The table below lists the surface energy, work function and maximum atomic spin moment of 6 films that contain platinum, all calculated with LDA in VASP.

| crystal | crystal structure | film | surface energy (J/m²) | work function (eV) | max. spin moment of an atom (μB) |
|---|---|---|---|---|---|
| Fe3CoNiPt(11-20) | P3m1 | 6.0 Å | 2.6 | 5.321 | 2.724 |
| Ni6Pt(100) | C2/m | 14.9 Å | 2.9 | 5.093 | 0.685 |
| CoPt(11-20) | R-3m | 5.3 Å | 2.6 | 5.278 | 1.921 |
| FeCo2Pt(010) | C2/m | 6.4 Å | 2.8 | 4.922 | 2.824 |
| NiPt(10-10) | R-3m | 6.2 Å | 2.5 | 5.607 | 0.715 |
| FeNi2Pt(110) | Pmmm | 6.2 Å | 2.3 | 5.562 | 2.843 |

No crystal in the table exceeds NiPt(10-10) in work function, which reaches 5.607 eV there, and none falls below FeCo2Pt(010), at 4.922 eV. As a rule, though not a strict one, the crystals with a larger work function are those with a lower surface energy.

One exception is Ni6Pt(100) compared with FeCo2Pt(010). Although the work function of Ni6Pt(100) is larger, at 5.093 eV against 4.922 eV, its surface energy of 2.9 J/m² is higher than the 2.8 J/m² of FeCo2Pt(010). Averaged over the 3 crystals that contain cobalt, the work function comes to 5.174 eV. For the remaining crystals the mean is 5.421 eV.